The following table covers 11 crystals that contain selenium. It shows their calculated minimum direct gaps, obtained with HSEsol in VASP 6.6.1. A different method, rev-vdW-DF2, was used to relax the structures first. Unlike the other columns, the mean atomic mass was not computed. It is simply read off from the formula.

```
crystal            minimum direct gap (eV)  mean atomic mass (u)
Sc2Ge2Se5 (P-3m1)                      1.1                 70.00
PdSeS (Pca2_1)                         1.4                 72.48
Sc3GeSbSe7 (P3m1)                      1.3                 73.50
ZnSnSeS (P-6m2)                        1.6                 73.78
GaInSe2 (Cm)                           1.8                 85.62
Sn2SeS (Pmn2_1)                        1.2                 87.11
Ge2Sn2Te2SeS (Pm)                      1.0                 93.61
Mo4Te5SeS2 (P3m1)                      0.2                 97.07
SnSe (Pnma)                            1.0                 98.84
MoTeSe (P6_3mc)                        1.8                100.84
Mo4Te6SeS (Pm)                         1.2                105.04
```

Put the minimum direct gap column next to the mean atomic mass column and no pattern appears. In this set there is no clear link between them. Not every crystal in this list is known to be makeable. Calculations like these do not settle that question, and some of the crystals exist only on paper.